Here we give calculated maximum atomic spin moment and distance to the site's neighbours for 13 point defects in crystals that contain cobalt. All values come from PBE runs in the unnamed plane-wave code.

\begin{tabular}{lrrrr}
\hline
crystal & crystal structure & defect & max. spin moment of an atom (μB) & mean distance to neighbours (Å) \\
\hline
Li2TiCoO4 & C2/m & 8.33\% Ni & 2.433 & 2.12 \\
Zr2VCoH6 & Amm2 & Mo-doped, cell of 30 atoms & 0.690 & 2.12 \\
LiCoO2 & R-3m & 12.5\% Pb, +2\% biaxial strain in the (0001) plane & 0.149 & 2.36 \\
V3Co2NiSi3 & P3m1 & Pd-doped, cell of 36 atoms & 0.529 & 2.50 \\
Co5Pd2 & R-3m & 20\% Ni & 1.883 & 2.55 \\
ZnFe2Co & P4/mmm & 25\% Cr & 2.499 & 2.56 \\
CrCo2Si & Heusler & Sn-doped, cell of 32 atoms & 2.061 & 2.57 \\
AlGaFeCo & P4mm & Cd-doped, cell of 32 atoms & 0.762 & 2.58 \\
Fe3Co2Ni & P4/mmm & 25\% Pt & 2.778 & 2.60 \\
Fe3CoNiPd & Amm2 & 16.7\% Pt & 2.856 & 2.61 \\
CoNiPt & P3m1 & Ir-doped, cell of 27 atoms & 1.902 & 2.65 \\
Al3CoNiPt & C2/m & Pd-doped, cell of 24 atoms & 0.583 & 2.75 \\
Al2CoPt & P4/mmm & Ag-doped, cell of 32 atoms & 0.836 & 2.82 \\
\hline
\end{tabular}

Here the distance to the site's neighbours does not follow the maximum atomic spin moment in any obvious way. For the 3 crystals that contain platinum, the mean distance to the site's neighbours is 2.74 Å, compared with 2.46 Å for all other entries.